## Band gaps of crystals of space group P-3m1

The band gaps shown below were computed for 8 crystals of space group P-3m1 using r2SCAN+rVV10 in VASP. Structural relaxation had been carried out beforehand with rev-vdW-DF2, and these structures were used without change. The column for mean atomic mass is derived from the chemical formula rather than from the calculations.

```
crystal      mean atomic mass (u)  band gap (eV)
GeBi2Sb2Te7                135.61           0.38
WMoTe4                     131.70           0.82
GeBi2Sb2Se7                107.24           0.26
VPtSe4                      93.65           0.00
Al2Ge2Te5                   93.02           0.00
GeBi2Sb2S7                  79.88           0.59
As4SeS                      68.45           0.00
Lu2Ge2O5                    63.91           0.83
```

There is no evident connection here between the band gap and the mean atomic mass. For the 3 entries that contain selenium, the mean band gap comes to 0.09 eV. The other entries average 0.52 eV.

These results do not establish that each crystal can actually be made. Some of the structures considered exist only on paper.